For 9 point defects in crystals that contain gallium, the maximum atomic spin moment and maximum gap near the Fermi level were calculated with HSEsol, using VASP. The results are given in the table below. Before these calculations, the structures were relaxed with PBE.

| crystal | crystal structure | defect | max. spin moment of an atom (μB) | max. gap near the Fermi level (eV) |
|---|---|---|---|---|
| YAl2GaN4 | P3m1 | N vacancy (next to 3 Al and 1 Ga), cell of 31 atoms | 0.06 | 2.3 |
| Ga2TeSe | – | Ga-on-Se antisite, sheet, cell of 36 atoms | 0.15 | 0.9 |
| GaSe | – | Ga-on-Se antisite, sheet, cell of 36 atoms | 0.17 | 1.0 |
| Al3Ga2InTe6 | – | Ga vacancy, sheet, cell of 35 atoms | 0.22 | 2.1 |
| GaInO3 | P6_3/mmc | Zn-doped, cell of 30 atoms | 0.23 | 2.0 |
| AlGaO3 | C2/m | 25% Zn | 0.28 | 3.8 |
| AlGa2As3 | I-4m2 | Ga vacancy, cell of 53 atoms | 0.28 | 0.7 |
| GaAlN2 | P3m1 | Mn-doped, cell of 32 atoms | 3.72 | 1.6 |
| GaFeSb2O6 | R3 | Ge-doped, cell of 30 atoms | 4.17 | 1.5 |

Among these crystals, the maximum atomic spin moment of Ge-doped GaFeSb2O6 is the largest, at 4.17 μB. That of the N vacancy in YAl2GaN4 is the smallest, at 0.06 μB. The maximum atomic spin moment and the maximum gap near the Fermi level show no clear relation in this table.